## Crystals of two elements compared by longitudinal speed of sound and Young's modulus

This table covers 14 crystals of two elements. The longitudinal speed of sound and Young's modulus shown for each were calculated with EAM, with LAMMPS as the code.

```
crystal             longitudinal speed of sound (km/s)  Young's modulus (GPa)
Ag6Au7 (R-3m)                                     3.26                     65
Mg2Ag5 (C2/m)                                     3.73                     52
Cu2Ag3 (P4/nmm)                                   3.94                     81
NiAg3 (P4/mmm)                                    3.99                     98
AgPt (P4/mmm)                                     4.00                    146
NiPt (P4/mmm)                                     4.17                    157
CuPt3 (Cu3Au type)                                4.33                    206
ZrTa (Cmmm)                                       4.42                    140
Ta5W3 (Cmm2)                                      4.47                    244
Ni2Pd (C2/c)                                      4.63                    134
Co3Pd (Imm2)                                      5.12                    153
Fe7Pt (Im-3m)                                     5.53                    231
TiMo6 (C2/m)                                      6.32                    280
TiMo2 (I4/mmm)                                    6.32                    249
```

Broadly speaking, the crystals whose Young's modulus is higher are also the ones whose longitudinal speed of sound is higher. For NiPt against Ni2Pd it works the other way: the higher Young's modulus belongs to NiPt (157 GPa against 134 GPa), but the longitudinal speed of sound of NiPt is lower (4.17 km/s against 4.63 km/s). The same happens with CuPt3 and Co3Pd. The Young's modulus of CuPt3, at 206 GPa, is higher than the 153 GPa of Co3Pd, but the longitudinal speed of sound of CuPt3 is lower, at 4.33 km/s against 5.12 km/s. If we take only the 5 crystals that contain silver, the mean longitudinal speed of sound is 3.78 km/s. For the rest it is 5.03 km/s.